## Table of volume per atom, effective electron mass, effective hole mass and minimum direct gap for crystals that contain magnesium

Calculations with PBE in Quantum ESPRESSO provided the volume per atom, effective electron mass, effective hole mass and minimum direct gap of the 8 crystals that contain magnesium in the table. Measured volumes are generally slightly smaller than those from PBE, and measured densities slightly higher.

| crystal | structure | volume per atom (Å³) | electron mass (mₑ) | hole mass (mₑ) | minimum direct gap (eV) |
|---|---|---|---|---|---|
| Mg3SO2 | P-3m1 | 12.183 | 0.281 | 0.50 | 0.520 |
| MgHgS2 | R3m | 24.952 | 0.106 | 0.28 | 0.691 |
| MgPb2SeS2 | P3m1 | 24.950 | 0.273 | 0.23 | 0.771 |
| MgCd3Se2S2 | P3m1 | 27.238 | 0.124 | 0.36 | 0.969 |
| Mg3Cd3Se5S | P3m1 | 27.740 | 0.139 | 0.41 | 1.099 |
| MgZn2O3 | P6_3mc | 12.289 | 0.220 | 0.68 | 1.360 |
| MgGe2O5 | Cmcm | 11.044 | 0.289 | 2.23 | 2.410 |
| Li2MgSi2O6 | R-3 | 10.595 | 0.446 | 2.78 | 3.838 |

The effective electron mass tends to decrease as the volume per atom increases: crystals whose volume per atom is larger mostly have a smaller effective electron mass. An exception is Mg3Cd3Se5S: its volume per atom is larger than that of MgHgS2 (27.740 Å³ against 24.952 Å³), yet its effective electron mass is larger (0.139 mₑ against 0.106 mₑ). With 27.740 Å³, the volume per atom of Mg3Cd3Se5S is the largest in the set. With 10.595 Å³, that of Li2MgSi2O6 is the smallest.